This table contains calculated values of the substitution energy and gap between filled and empty levels for 16 point defects in crystals that contain silicon. The calculations were made with HSE06 in the unnamed plane-wave code.

```
crystal      crystal structure                      defect  substitution energy (eV)  gap between filled and empty levels (eV)
SrSiO3        cubic perovskite   S-doped, cell of 40 atoms                       5.3                                       4.0
CdCuAgSiTe4                I-4  Au-doped, cell of 40 atoms                       1.4                                       0.0
CdSiP2                   I-42d  Au-doped, cell of 40 atoms                       1.3                                       0.0
BaCuSi2P3               P2_1/m  Pb-doped, cell of 28 atoms                       1.8                                       1.1
CuAgHgSiSe4                I-4  Bi-doped, cell of 32 atoms                       1.2                                       0.0
Si                        Cmcm  Co-doped, cell of 60 atoms                       2.1                                       0.5
SiC                       P3m1  Ge-doped, cell of 70 atoms                       4.6                                       2.2
Si2N2O                  Cmc2_1   H-doped, cell of 60 atoms                       6.9                                       2.0
In2Si2O7                  C2/m   B-doped, cell of 44 atoms                       4.4                                       2.4
ZrSiO4                I4_1/amd   B-doped, cell of 48 atoms                       4.5                                       1.1
Zn2Si2As3P                  C2  Te-doped, cell of 32 atoms                       1.8                                       0.0
MgSiN2                  Pna2_1  Na-doped, cell of 32 atoms                       3.9                                       1.1
TiFe4Si3                P4/mmm   N-doped, cell of 32 atoms                       3.8                                       0.0
Si3N4                   P6_3/m  Ir-doped, cell of 42 atoms                       7.7                                       1.7
SiO2                  P4_12_12  Pb-doped, cell of 24 atoms                       7.8                                       4.4
ZnCdSi2P4                  I-4  Hg-doped, cell of 40 atoms                       0.5                                       2.1
```

The substitution energy mostly increases along with the gap between filled and empty levels. This does not hold for Hg-doped ZnCdSi2P4 and N-doped TiFe4Si3. The gap between filled and empty levels of Hg-doped ZnCdSi2P4 is larger, 2.1 eV against 0.0 eV, while its substitution energy is lower, 0.5 eV against 3.8 eV. For the 5 crystals that contain oxygen, the gap between filled and empty levels averages 2.8 eV. The remaining crystals average 0.8 eV. All defects are taken as neutral. Their energies are given for atoms exchanged with the pure elements.